### Computed surface energy and mean nearest-neighbour distance of films with (100) faces that contain cobalt

The table below lists the surface energy and mean nearest-neighbour distance of 10 films with (100) faces that contain cobalt, all calculated with MEAM in LAMMPS.

| crystal | crystal structure | film | surface energy (J/m²) | mean nearest-neighbour distance (Å) |
|---|---|---|---|---|
| Fe2CoNi(100) | Imm2 | 3.7 Å | 2.23 | 2.41 |
| Fe2Co(100) | Fmmm | 7.0 Å | 2.39 | 2.42 |
| FeCo(100) | Cmmm | 7.0 Å | 2.45 | 2.40 |
| CoNi4(100) | C2/m | 3.5 Å | 1.99 | 2.45 |
| Co2Cu(100) | I4/mmm | 5.1 Å | 2.04 | 2.45 |
| CoCu(100) | C2/m | 14.4 Å | 1.49 | 2.50 |
| Al2CoNi(100) | Pmma | 4.0 Å | 1.49 | 2.44 |
| Fe2CoNi3(100) | C2 | 4.1 Å | 1.88 | 2.43 |
| Fe3Co2Ni(100) | Cmmm | 5.7 Å | 2.28 | 2.44 |
| AlCo2Ni(100) | I4/mmm | 3.6 Å | 2.13 | 2.42 |

The mean nearest-neighbour distance ranges from 2.40 Å for FeCo(100) up to 2.50 Å for CoCu(100). Broadly speaking, crystals whose mean nearest-neighbour distance is larger mostly have a lower surface energy. One exception is CoNi4(100) against Al2CoNi(100): CoNi4(100) has the larger mean nearest-neighbour distance (2.45 Å against 2.44 Å), yet its surface energy is higher, at 1.99 J/m² compared with 1.49 J/m². Co2Cu(100) and Fe2CoNi3(100) go against the tendency as well. With 2.45 Å, Co2Cu(100) has the larger mean nearest-neighbour distance (the figure for Fe2CoNi3(100) is 2.43 Å), but at 2.04 J/m² its surface energy is higher than that of Fe2CoNi3(100), 1.88 J/m².